The table lists band gap and effective electron mass for 8 crystals that contain arsenic, calculated with PBE in SIESTA 5.4.2.

```
crystal,structure,band gap (eV),electron mass (mₑ)
NbAsO4,Pmn2_1,2.78,1.57
NbAsO5,Pnma,2.33,0.77
AgHgAsS3,Cc,1.30,0.51
YAsO4,I4_1/amd,3.31,0.49
Al6Sb4AsP,C222,0.93,0.14
Al3Ga2As3P2,R3m,1.04,0.11
Ga7InAs3P5,Cm,0.90,0.06
Ga3AlAs4,Pmm2,0.56,0.04
```

Where the band gap is larger, the effective electron mass is larger in most cases. YAsO4 and NbAsO5 run against this: YAsO4 has the larger band gap (3.31 eV against 2.33 eV), yet its effective electron mass is smaller, 0.49 mₑ against 0.77 mₑ. Crystals that contain oxygen, 3 in all, show a mean band gap of 2.81 eV. For the others the mean is 0.95 eV.